Calculated mean nearest-neighbour distance and density for crystals that contain indium

For 9 crystals that contain indium, we calculated the mean nearest-neighbour distance and density with PBEsol, using VASP 6.6.1. The results are collected in the table that follows. The mean atomic mass was not computed in the calculations but derived from the formula.

| crystal | mean nearest-neighbour distance (Å) | mean atomic mass (u) | density (g/cm³) |
|---|---|---|---|
| InAgAu (P6_3/mmc) | 2.7696 | 139.89 | 12.631 |
| DyIn5Rh (P4/mmm) | 2.8613 | 119.93 | 8.956 |
| Nb3In (Fm-3m) | 2.8727 | 98.38 | 8.953 |
| Al2In4Sb4PN (P-4m2) | 2.5428 | 87.11 | 5.278 |
| NaIn2AgSe4 (I-4) | 2.6263 | 84.55 | 4.884 |
| GaInBi2O6 (P-6m2) | 2.0918 | 69.85 | 8.082 |
| V3In2N (P4_132) | 2.2840 | 66.08 | 8.072 |
| AlIn3P4 (Cmce) | 2.5950 | 61.92 | 5.236 |
| ScInAg2O4 (P-3m1) | 2.0746 | 54.94 | 6.469 |

- As a rule of thumb, the density follows the mean atomic mass here. A crystal whose mean atomic mass is higher mostly has a density that is higher.
- The tendency does not hold everywhere. Compared with ScInAg2O4, NaIn2AgSe4 has a higher mean atomic mass (84.55 u against 54.94 u) but a lower density (4.884 g/cm³ against 6.469 g/cm³).
- The atoms of NaIn2AgSe4 are heavier than those of ScInAg2O4, yet NaIn2AgSe4 is still the less dense crystal. This is because its atoms are more spread out, with a volume per atom of 28.75 Å³ against 14.10 Å³.